## Films with (001) faces that contain iridium: density of states near the Fermi level, work function, surface energy and mean nearest-neighbour distance

Below are 6 films with (001) faces that contain iridium. For each one, the table gives density of states near the Fermi level, work function, surface energy and mean nearest-neighbour distance. The values come from PBEsol calculations in the unnamed plane-wave code.

\begin{tabular}{lrrrrrr}
\hline
crystal & crystal structure & film & DOS within 0.2 eV of the Fermi level (states/eV per atom) & work function (eV) & surface energy (J/m²) & mean nearest-neighbour distance (Å) \\
\hline
Ir(001) & fcc & 3.8 Å & 1.805 & 5.8 & 3.285 & 2.58 \\
IrO2(001) & Pa-3 & 4.9 Å & 0.807 & 5.5 & 1.921 & 1.90 \\
TiIr2WO8(001) & Immm & 9.8 Å & 0.323 & 5.2 & 0.974 & 1.94 \\
CoIrSiGe(001) & P2\_1 & 9.4 Å & 0.717 & 4.8 & 1.657 & 2.35 \\
Mn2PtIr(001) & C2/m & 4.3 Å & 1.228 & 4.8 & 2.186 & 2.55 \\
PtIrSi2(001) & P2\_1/m & 12.1 Å & 0.307 & 4.7 & 2.160 & 2.39 \\
\hline
\end{tabular}

Surface energy and mean nearest-neighbour distance tend to go together. Where the surface energy is higher, the mean nearest-neighbour distance is usually larger too. IrO2(001) and TiIr2WO8(001) are one exception. The surface energy of IrO2(001) is higher (1.921 J/m² against 0.974 J/m²). But its mean nearest-neighbour distance is smaller (1.90 Å against 1.94 Å). The largest mean nearest-neighbour distance in the table belongs to Ir(001). The smallest belongs to IrO2(001).